## Calculated values of density of states near the Fermi level, Fermi velocity and maximum atomic spin moment for crystals that contain iron

For 9 crystals that contain iron, the table gives the density of states near the Fermi level, Fermi velocity and maximum atomic spin moment. The values come from calculations with LDA, carried out in Quantum ESPRESSO.

```
crystal    structure  DOS within 0.2 eV of the Fermi level (states/eV per atom)  mean Fermi velocity (×10⁵ m/s)  max. spin moment of an atom (μB)
TiFeRhRe        P4mm                                                       0.90                             2.4                             1.388
FePd          P4/mmm                                                       0.62                             4.7                             2.827
TiFeCoRe        P4mm                                                       1.29                             1.8                             1.372
FeNi          P4/mmm                                                       0.68                             4.3                             2.419
FeNiSe2        P-4m2                                                       0.97                             2.5                             0.623
VAlFeCo        F-43m                                                       0.95                             1.6                             0.496
FeNi3     Cu3Au type                                                       0.75                             2.9                             2.748
FeSb       NiAs type                                                       0.87                             3.4                             1.090
FeAs       NiAs type                                                       1.00                             3.0                             0.660
```

Among these crystals, FePd reaches the largest maximum atomic spin moment. The crystal with the smallest maximum atomic spin moment is VAlFeCo. On the whole, the crystals with the larger maximum atomic spin moment are those with the lower density of states near the Fermi level.

One exception is TiFeCoRe. Its maximum atomic spin moment of 1.372 μB exceeds the 0.496 μB of VAlFeCo, but its density of states near the Fermi level (1.29 states/eV per atom) is higher than that of VAlFeCo (0.95 states/eV per atom). TiFeRhRe and TiFeCoRe match closely in maximum atomic spin moment, at 1.388 μB and 1.372 μB respectively. Their densities of states near the Fermi level, 0.90 states/eV per atom and 1.29 states/eV per atom, do not.